**Results for crystals of space group P4/nmm: band gaps**

The table below lists the band gaps of 7 crystals of space group P4/nmm, calculated with rSCAN in GPAW 26.7.0. Structural relaxation was carried out separately, with r2SCAN, prior to these calculations. The mean atomic mass follows from the formula alone and was not calculated.

```
crystal  mean atomic mass (u)  band gap (eV)
ScGaN2                     36            0.8
In2AsP                     84            0.0
NbAu                      145            0.0
ScAlN2                     25            0.6
NbW                       138            0.0
ScInN2                     47            0.9
NaAgSe                     70            0.7
```

- The band gap and the mean atomic mass broadly move in opposite directions. Crystals with a larger band gap mostly have a lower mean atomic mass.
- Compare ScInN2 with ScAlN2. The band gap is 0.9 eV for ScInN2 and 0.6 eV for ScAlN2, so it is larger for ScInN2, yet the mean atomic mass of ScInN2, 47 u, is higher than the 25 u of ScAlN2.
- The 3 crystals that contain scandium have a mean band gap of 0.8 eV, against 0.2 eV for the others.